We consider 8 crystals of space group Pm. Their bulk modulus and maximum zone-centre phonon frequency without LO shift were calculated with UPET at the PET-OMAD-S level and are listed below.

```
crystal	bulk modulus (GPa)	max. phonon at Γ, no LO shift (cm⁻¹)
TiRuW2O8	233.0	758.2
AlGa3In4N8	152.9	691.9
TaNbN2	305.9	572.9
HfTi2TaSi4	157.6	447.2
AlIn3As3P	59.6	393.9
Al3In3Sb5P	48.6	385.1
AlGa4In3Sb8	44.7	306.7
PdPt3Ge4	152.4	245.3
```

The bulk modulus ranges from 44.7 GPa for AlGa4In3Sb8 to 305.9 GPa for TaNbN2. In general, a higher bulk modulus goes together with a higher maximum zone-centre phonon frequency without LO shift.

PdPt3Ge4 and Al3In3Sb5P form an exception: with bulk modulus values of 152.4 GPa and 48.6 GPa, the maximum zone-centre phonon frequency without LO shift of PdPt3Ge4 (245.3 cm⁻¹) is lower than that of Al3In3Sb5P (385.1 cm⁻¹). A mean bulk modulus of 76.5 GPa is found for the 4 crystals that contain indium, compared with 212.2 GPa for the rest.